A table of net spin moment per atom and density of states near the Fermi level for crystals that contain lead

We used VASP with SCAN to calculate the net spin moment per atom and density of states near the Fermi level of 6 crystals that contain lead, and the table summarizes what came out. Each structure was first relaxed with PBE, and these calculations started from the result. The column of mean atomic masses is derived from the formulas, not from the calculations.

```
crystal,net moment per atom (μB),mean atomic mass (u),DOS within 0.2 eV of the Fermi level (states/eV per atom)
BaRu2PbO6 (Imm2),0.400,64.27,0.246
TiCrPb2O6 (P4/mmm),0.200,61.03,0.295
NbRuPb2O6 (P4/mmm),0.000,70.44,0.477
SrMnPb2 (I4/mmm),1.043,139.24,0.502
LaMnPb2 (I4/mmm),1.085,152.06,0.530
Sr2RuPbO6 (I4/m),0.000,57.95,0.989
```

Of all the crystals listed, Sr2RuPbO6 has the highest density of states near the Fermi level (0.989 states/eV per atom) and BaRu2PbO6 the lowest (0.246 states/eV per atom). No consistent trend links the density of states near the Fermi level to the mean atomic mass in these data.